The following entries cover 9 crystals of space group P6_3/mmc. Their density and volume per atom are calculated values, obtained with PET-MAD-S 1.6 in UPET 0.3.1.

```
crystal   density (g/cm³)  volume per atom (Å³)
Li9Sn4                3.6                  18.9
Ti3Al                 4.2                  16.7
HfOs2                18.8                  16.5
Cr2GaC                7.1                  10.9
Cu                    9.2                  11.5
Li3P                  1.5                  14.7
Al5Rh2                5.3                  15.1
HfCd2                10.8                  20.6
Ta2Al3C4              8.1                  11.1
```

Of the crystals listed, HfCd2 has the largest volume per atom, at 20.6 Å³, and Cr2GaC the smallest, at 10.9 Å³. The volume per atom and the density show no clear relation in this table.

Mean atomic mass divided by volume per atom gives the density. If mass is expressed in u and volume in Å³, the quotient multiplied by 1.6605 is the density in g/cm³. Although the volume per atom of Ti3Al (16.7 Å³) is close to that of HfOs2 (16.5 Å³), the density is 4.2 g/cm³ for the one and 18.8 g/cm³ for the other.